Below are 11 point defects in crystals that contain iron with their maximum atomic spin moment and density of states near the Fermi level. All values were calculated with LDA using CP2K 2026.2. The crystal structures were relaxed beforehand with PBEsol.

| crystal | crystal structure | defect | max. spin moment of an atom (μB) | DOS within 0.4 eV of the Fermi level (states/eV per atom) |
|---|---|---|---|---|
| YFe2Si2 | I4/mmm | In-doped, cell of 25 atoms | 0.0 | 0.93 |
| CrFeB4 | P-6m2 | B vacancy (site 1 of 2), cell of 23 atoms | 0.7 | 0.52 |
| FeCoB2 | Amm2 | 25% Ni, +2% biaxial strain in the (100) plane | 1.1 | 0.60 |
| Fe3Ge | P6_3/mmc | Ni-doped, cell of 24 atoms | 2.3 | 0.80 |
| YFe3 | R-3m | 3.7% Co | 2.3 | 1.00 |
| FeBi2 | I4/mcm | Cd-doped, cell of 24 atoms | 2.7 | 0.88 |
| AlFe3 | Cu3Au type | Fe-on-Al antisite, cell of 32 atoms | 2.7 | 0.77 |
| Fe11Si5 | Pm-3m | Sb-doped, cell of 32 atoms | 2.7 | 0.83 |
| Fe9Co7 | Pm-3m | 11.1% Mn | 2.8 | 0.71 |
| FeNi3 | Cu3Au type | 25% Zn | 2.9 | 0.78 |
| MnFeNi6 | Fm-3m | Zn-doped, cell of 32 atoms | 3.3 | 0.85 |

In this table, maximum atomic spin moment and density of states near the Fermi level show no clear relation.